## Crystals of space group R32 that contain oxygen, calculated bulk modulus and elastic constant C11

Below are bulk modulus and elastic constant C11 of 6 crystals of space group R32 that contain oxygen. All values come from PET-OMat-S calculations in UPET 0.3.1.

| crystal | bulk modulus (GPa) | C11 (GPa) |
|---|---|---|
| GeO2 | 43.5 | 49.9 |
| VFeO3 | 181.4 | 284.2 |
| SiO2 | 64.7 | 77.4 |
| Fe3Au3O8 | 141.1 | 172.9 |
| LiAgOs2O6 | 176.7 | 289.2 |
| Co3Au3O8 | 115.1 | 146.4 |

A higher elastic constant C11 generally goes with a higher bulk modulus in this set. Against this tendency, LiAgOs2O6 has a higher elastic constant C11 than VFeO3 (289.2 GPa against 284.2 GPa) and still a lower bulk modulus (176.7 GPa against 181.4 GPa).